I calculated the formation energy, minimum direct gap and lattice parameter a of 6 crystals of space group P-3m1 that contain tellurium with rVV10 in the unnamed plane-wave code, and the table below lists the results.

\begin{tabular}{lrrr}
\hline
crystal & formation energy (eV/atom) & minimum direct gap (eV) & a (Å) \\
\hline
MoTeSe & -0.3595 & 1.1 & 3.4770 \\
GeBi4Te7 & -0.2054 & 0.4 & 4.4585 \\
WTeSe & -0.1855 & 1.2 & 3.4726 \\
GeBi2Sb2Te7 & -0.1612 & 0.3 & 4.4174 \\
GeSb4Te7 & -0.1184 & 0.2 & 4.3777 \\
Ge2Sb2Te5 & -0.1133 & 0.4 & 4.3507 \\
\hline
\end{tabular}

On the whole, the minimum direct gap is smaller where the lattice parameter a is larger. GeBi4Te7 does not fit this: its lattice parameter a is larger than that of GeSb4Te7 (4.4585 Å against 4.3777 Å), yet its minimum direct gap is larger (0.4 eV against 0.2 eV).